## Computed density of states near the Fermi level and work function across films with (010) faces

The table below lists the density of states near the Fermi level and work function of 10 films with (010) faces, all calculated with PBEsol in GPAW 26.7.0. Before these calculations, all structures had been relaxed with PBE.

| crystal | crystal structure | film | DOS within 0.2 eV of the Fermi level (states/eV per atom) | work function (eV) |
|---|---|---|---|---|
| Co2Rh(010) | Immm | 5.4 Å | 1.8 | 4.77 |
| WSiGe(010) | Pmmn | 4.0 Å | 1.1 | 4.56 |
| VMoH(010) | Cm | 4.7 Å | 0.9 | 4.01 |
| TaNbMo2(010) | – | 9 Å, Nb at the surface | 0.8 | 4.62 |
| TiTaSiGe(010) | Cm | 7.1 Å | 0.8 | 4.33 |
| CuAgS2(010) | P2_1/c | 4.8 Å | 0.7 | 5.83 |
| TiSi(010) | – | 7 Å, Si at the surface | 0.7 | 4.03 |
| In2Ir(010) | Fddd | 5.0 Å | 0.5 | 4.34 |
| PdSi(010) | Pnma | 3.5 Å | 0.5 | 4.66 |
| PdPtGe2(010) | Pmn2_1 | 11.6 Å | 0.4 | 4.68 |

There is no clear link between the work function and the density of states near the Fermi level in these results.